The following table gives calculated values of the energy above the bulk and minimum direct gap for 8 sheets that contain selenium. All calculations were carried out with LDA in the unnamed code.

```
crystal             form  energy above the bulk (J/m²)  minimum direct gap (eV)
Sc3BiTe5Se      2 layers                          0.30                      0.3
BiSbSe3         2 layers                          0.29                      0.4
Sb4Te4SeS       2 layers                          0.27                      0.5
Bi2Te2Se        2 layers                          0.28                      0.5
GaInSeS         3 layers                          0.19                      0.8
SnSeS           4 layers                          0.20                      0.8
ZnSnSe2     single layer                          0.24                      1.3
Pt3Se4S2    single layer                          0.37                      1.6
```

The values of the minimum direct gap were scattered without a clear pattern when set against the energy above the bulk. The largest minimum direct gap in the table was that of Pt3Se4S2, 1.6 eV, and the smallest was that of Sc3BiTe5Se, 0.3 eV.